### Crystals of space group Imma: band gap on the k-point mesh and maximum atomic spin moment

The table below covers 10 crystals of space group Imma. The band gap on the k-point mesh and maximum atomic spin moment in it were calculated with r2SCAN, using VASP 6.6.1. The structures weren't relaxed again. They had been relaxed with PBE+U before. Zero stands for any gap under 0.1 eV. The mean atomic mass isn't something we calculated. It follows directly from the formula.

| crystal | gap on the k-point mesh (eV) | mean atomic mass (u) | max. spin moment of an atom (μB) |
|---|---|---|---|
| KMn3F7 | 2.25 | 30.6 | 4.62 |
| KMn2F5 | 1.07 | 30.5 | 4.60 |
| Li2FeCuF7 | 0.30 | 24.2 | 4.28 |
| CsMgMnF6 | 1.07 | 36.2 | 3.73 |
| CsFeNiF5 | 0.98 | 42.8 | 3.69 |
| CsZnCrF6 | 2.45 | 40.5 | 2.87 |
| KCrAgF6 | 0.00 | 34.8 | 2.71 |
| VTlAg2F7 | 0.00 | 54.9 | 1.32 |
| RbVAgF6 | 0.00 | 39.8 | 1.24 |
| LaV2BiO7 | 0.00 | 51.1 | 1.04 |

If you look at KMn3F7 and KMn2F5, the maximum atomic spin moment is close, 4.62 μB versus 4.60 μB, but the band gap on the k-point mesh is 2.25 eV versus 1.07 eV, which is a clear difference. If you sort by maximum atomic spin moment, you'll see that the band gap on the k-point mesh mostly goes up along with it, so a larger maximum atomic spin moment tends to come with a larger band gap on the k-point mesh. Against the trend, Li2FeCuF7 has a larger maximum atomic spin moment than CsZnCrF6, 4.28 μB against 2.87 μB, and a band gap on the k-point mesh that is smaller, 0.30 eV against 2.45 eV. Take the 3 crystals that contain vanadium. Their mean band gap on the k-point mesh is 0.00 eV. For the remaining crystals it's 1.16 eV.